**Mean nearest-neighbour distance and density in a set of crystals of space group P2_1/c**

Below are 13 crystals of space group P2_1/c. Their mean nearest-neighbour distance and density come from PET-OMat-S calculations carried out in UPET.

```
crystal,mean nearest-neighbour distance (Å),density (g/cm³)
Ag2Te,2.8782,8.088
ZrHfS4,2.5170,4.886
NbVSe4,2.5228,6.013
ZnNiS4,2.1959,4.233
MgSiO3,1.7094,3.085
KAs2HO6,1.6995,3.340
Ni3P2O8,1.6703,4.242
Pt5Se4,2.4643,12.442
BaPSe3,2.4395,4.428
Pb2O3,2.2168,9.417
VP2O7,1.5687,2.764
TaNbO4,2.0310,7.688
AuTeI,2.6835,6.738
```

Comparing any two crystals, the one with the larger mean nearest-neighbour distance usually has the higher density too. NbVSe4 and Pb2O3 go against this tendency: NbVSe4 has the larger mean nearest-neighbour distance (2.5228 Å against 2.2168 Å), yet its density, 6.013 g/cm³, is lower than that of Pb2O3, 9.417 g/cm³. Although the mean nearest-neighbour distance of ZnNiS4 (2.1959 Å) is close to that of Pb2O3 (2.2168 Å), their densities differ clearly: 4.233 g/cm³ against 9.417 g/cm³.